Computed electron affinity and band gap for a set of films that contain aluminium

The table lists the electron affinity and band gap of 6 films that contain aluminium. We calculate all values with revPBE+D3(BJ) in SIESTA. All calculations use structures that we first relax with PBEsol.

| crystal | crystal structure | film | electron affinity (eV) | band gap (eV) |
|---|---|---|---|---|
| AlB2N3(11-20) | P3m1 | 8.2 Å | 2.9 | 2.25 |
| Al3In2As2P3(11-20) | R3m | 6.1 Å | 4.7 | 0.57 |
| LiAlO2(001) | P4_12_12 | 6.3 Å | 2.3 | 3.99 |
| GaAlSb2(11-20) | R3m | 8.7 Å | 3.8 | 0.71 |
| AlGa2AsP2(010) | Cm | 3.9 Å | 3.4 | 1.94 |
| AlGaInN3(100) | P2_1 | 9.8 Å | 3.7 | 1.56 |

The order by electron affinity is the exact reverse of the order by band gap for every crystal in the table. The band gap ranges from 0.57 eV for Al3In2As2P3(11-20) to 3.99 eV for LiAlO2(001).